Densities of states near the Fermi level of crystals of space group P4/nmm that contain germanium

For 9 crystals of space group P4/nmm that contain germanium I computed the densities of states near the Fermi level with LDA. The calculations were carried out in VASP 6.6.1, and the table summarizes the results. I took the crystal structures from earlier relaxations performed with PBEsol. The mean atomic mass is given for reference and comes from the chemical formula, not from any calculation.

| crystal | mean atomic mass (u) | DOS within 0.2 eV of the Fermi level (states/eV per atom) |
|---|---|---|
| PdRuGe | 93.37 | 1.27 |
| PdMoGe | 91.67 | 0.64 |
| CaGeBP | 38.62 | 0.27 |
| PdSiGe | 69.05 | 0.46 |
| PdIrGe | 123.76 | 0.68 |
| CoPdGe | 79.33 | 1.03 |
| YTiGe | 69.80 | 1.09 |
| CaZn2Ge2 | 63.22 | 0.20 |
| MgMnGe | 50.62 | 0.56 |

As a rule, though not without exception, a crystal with a higher density of states near the Fermi level also has a higher mean atomic mass here. An exception is YTiGe: its density of states near the Fermi level of 1.09 states/eV per atom is higher than that of PdMoGe (0.64 states/eV per atom), but its mean atomic mass is lower, 69.80 u compared with 91.67 u.